## Films with (010) faces, calculated surface energy and mean nearest-neighbour distance

The surface energy and mean nearest-neighbour distance below were calculated for 6 films with (010) faces with PET-OMat-S+D3(BJ), using UPET 0.3.1.

\begin{tabular}{lrrrr}
\hline
crystal & crystal structure & film & surface energy (J/m²) & mean nearest-neighbour distance (Å) \\
\hline
Al2In3SbP4(010) & Cm & 4.1 Å & 0.7 & 2.43 \\
GaInAsP(010) & Cm & 6.2 Å & 0.7 & 2.45 \\
Ba3Zn2As4(010) & C2/m & 9.0 Å & 0.8 & 2.70 \\
Al2GaAs3(010) & Imm2 & 12.1 Å & 1.0 & 2.44 \\
Lu3NiPt2Bi3(010) & Imm2 & 20.6 Å & 1.4 & 2.75 \\
Ge2SiN4(010) & P2\_1/m & 4.5 Å & 2.5 & 1.74 \\
\hline
\end{tabular}

The 3 entries that contain arsenic average 0.8 J/m² in surface energy, against 1.5 J/m² for all other entries. Mean nearest-neighbour distance and surface energy are not clearly related in these data.